## Formation energy, elastic constant C11 and elastic constant C13 of crystals that contain strontium

This table collects formation energy, elastic constant C11 and elastic constant C13 for 9 crystals that contain strontium, each calculated with SevenNet-l3i5 in SevenNet 0.13.0.

| crystal | formation energy (eV/atom) | C11 (GPa) | C13 (GPa) |
|---|---|---|---|
| Sr3HfSnO7 (I4mm) | -2.7880 | 255.60 | 74.57 |
| SrAl2Ge2O8 (P-3) | -2.4686 | 147.54 | 45.66 |
| SrCoNiAs2 (I-4m2) | -0.6414 | 141.32 | 50.99 |
| SrSc2HfGe2 (I4mm) | -0.4654 | 88.58 | 41.41 |
| Sr2Cd5Ag5 (P-6m2) | -0.2262 | 66.38 | 40.68 |
| Sr4Sb2O (I4/mmm) | -1.5863 | 65.35 | 23.76 |
| SrAg4Bi2 (R-3m) | -0.2004 | 49.50 | 18.67 |
| SrMg2Bi2 (P-3m1) | -0.5588 | 47.79 | 24.75 |
| SrSn2Sb2 (P-3m1) | -0.3020 | 33.50 | 16.57 |

On the whole, elastic constant C11 runs against formation energy: where the formation energy is higher, the elastic constant C11 tends to be lower. Compare Sr2Cd5Ag5 with SrMg2Bi2. Sr2Cd5Ag5 has the higher formation energy, -0.2262 eV/atom against -0.5588 eV/atom, and still its elastic constant C11 of 66.38 GPa is higher than the 47.79 GPa of SrMg2Bi2. SrSc2HfGe2 and Sr4Sb2O are another exception. SrSc2HfGe2 has the higher formation energy (-0.4654 eV/atom against -1.5863 eV/atom), yet its elastic constant C11 is higher, at 88.58 GPa compared with 65.35 GPa.